**Crystals of space group P2_1/c: mean nearest-neighbour distance and formation energy**

For 13 crystals of space group P2_1/c, the table gives the mean nearest-neighbour distance and formation energy as calculated with MACE-MPA-0+D3(BJ) in MACE. The mean atomic mass follows from the chemical formula alone and did not need any calculation.

```
crystal,mean atomic mass (u),mean nearest-neighbour distance (Å),formation energy (eV/atom)
YTaO4,55.64,2.0084,-3.47
Ca2TaBiO6,56.61,2.1213,-2.70
CaMgO4,21.40,1.7329,-2.06
TiO2,26.62,1.9349,-3.18
Y2MgZrO6,38.93,2.1086,-3.54
As2O3,39.57,1.8189,-1.36
IrAs2,114.02,2.4346,-0.49
HfTiO4,48.39,1.9779,-3.47
Y2Si2O7,31.45,1.7510,-3.46
Na2Be2O3,16.00,1.8051,-2.31
AgP2,56.61,2.2809,-0.02
HfSnO4,60.20,2.0760,-2.81
TeSeO6,37.82,1.8481,-0.69
```

The formation energy and the mean atomic mass show no clear relation in this table. Grouping the crystals helps here: the 3 that contain yttrium have a mean formation energy of −3.49 eV/atom, the rest a mean of −1.91 eV/atom.